Calculations with r2SCAN in VASP gave the maximum atomic spin moments of 13 crystals that contain oxygen. The table shows the results. The crystal structures had been relaxed with PBE+U before these calculations. The mean atomic mass is set by the formula of each crystal. The calculations do not affect it.

```
crystal        structure  mean atomic mass (u)  max. spin moment of an atom (μB)
Li2CoSi2O6          C2/c                    20                              2.67
Na4Li2FeO4      P4_2/nmc                    21                              3.60
Li2MnNi2O6            C2                    26                              2.92
Li2LaV2O7         I4/mmm                    31                              0.53
NaMn2Ga3O8          Pmna                    34                              3.77
Ti2Mn2Sb2O11        C2/m                    37                              2.82
Rb2VOF5             Cmcm                    37                              0.00
Ni6SbAsO12         F-43m                    37                              1.48
Y2TiNiO6          P2_1/c                    38                              1.66
Ba3V2Ge4O14           C2                    45                              1.82
Mn3CdRh8O16        P-4m2                    48                              4.44
Ni2Ag2O3      P2_12_12_1                    54                              1.61
Ba4In2Co2O9         Fmmm                    61                              2.45
```

The maximum atomic spin moment and the mean atomic mass show no clear relation in this table. A mean maximum atomic spin moment of 0.78 μB holds for the 3 crystals that contain vanadium. The other crystals have a mean maximum atomic spin moment of 2.74 μB.

Not all of these crystals may be possible to make. The calculations do not settle this, and some exist only on paper.